Calculation setup: PBEsol, code VASP 6.6.1. The table gives outward shift of the neighbours and defect formation energy for 7 nickel vacancies.

```
crystal    crystal structure                                       defect  mean outward shift of neighbours (Å)  defect formation energy (eV)
Sc2InNi2              P4/mbm                 Ni vacancy, cell of 29 atoms                                -0.004                           0.9
Ni20Sn3B6              Fm-3m  Ni vacancy (14-fold site), cell of 28 atoms                                 0.040                           1.2
NiCu                    R-3m                 Ni vacancy, cell of 31 atoms                                -0.019                           1.7
Ti2Ni           antifluorite                 Ni vacancy, cell of 23 atoms                                -0.092                           1.9
FeNi                    R-3m                 Ni vacancy, cell of 31 atoms                                -0.024                           2.1
ScNi2            cubic Laves                 Ni vacancy, cell of 23 atoms                                -0.024                           2.3
CoNiSi4                 R-3m                 Ni vacancy, cell of 23 atoms                                -0.063                           2.8
```

In most cases, the crystal with the larger outward shift of the neighbours has the lower defect formation energy. Compare the Ni vacancy in ScNi2 with the Ni vacancy in Ti2Ni: outward shift of the neighbours -0.024 Å against -0.092 Å, so the Ni vacancy in ScNi2 has the larger outward shift of the neighbours. Its defect formation energy, 2.3 eV, is still higher than the 1.9 eV of the Ni vacancy in Ti2Ni.

The defects are neutral, and their energies are for atoms exchanged with the pure elements.